Formation energy, volume per atom, density and density of states near the Fermi level for a set of crystals that contain niobium

In this exercise we examine 10 crystals that contain niobium. The table reports their formation energy, volume per atom, density and density of states near the Fermi level, each calculated with rev-vdW-DF2 as implemented in VASP.

```
crystal	structure	formation energy (eV/atom)	volume per atom (Å³)	density (g/cm³)	DOS within 0.2 eV of the Fermi level (states/eV per atom)
NbRu6Mo	P4/mmm	-0.06	14.3	11.5	1.0
NbFeS4	P2/m	-0.81	17.5	4.4	0.5
NbS2	CdI2 type	-1.19	18.9	4.6	0.6
NbPtS4	P2/m	-0.69	19.5	5.9	0.6
NbPtSe2S2	P3m1	-0.69	20.5	6.9	0.4
NbCrSe4	P2/m	-0.64	21.1	6.0	0.5
NbPt2Se6	P-3m1	-0.50	21.6	8.2	0.4
Nb2TeSe2S	P3m1	-0.83	22.5	6.2	1.1
NbSnSe4	C2/m	-0.55	24.5	6.0	0.4
NbSnTe4	P-6m2	-0.17	29.0	6.9	0.9
```

A general tendency may be observed here: the higher the formation energy, the higher, as a rule, the density. Consider, as a counterexample, NbPtS4 and Nb2TeSe2S. The formation energy is -0.69 eV/atom for NbPtS4 and -0.83 eV/atom for Nb2TeSe2S, whereas the density is 5.9 g/cm³ and 6.2 g/cm³, so the density of NbPtS4 is lower despite its higher formation energy.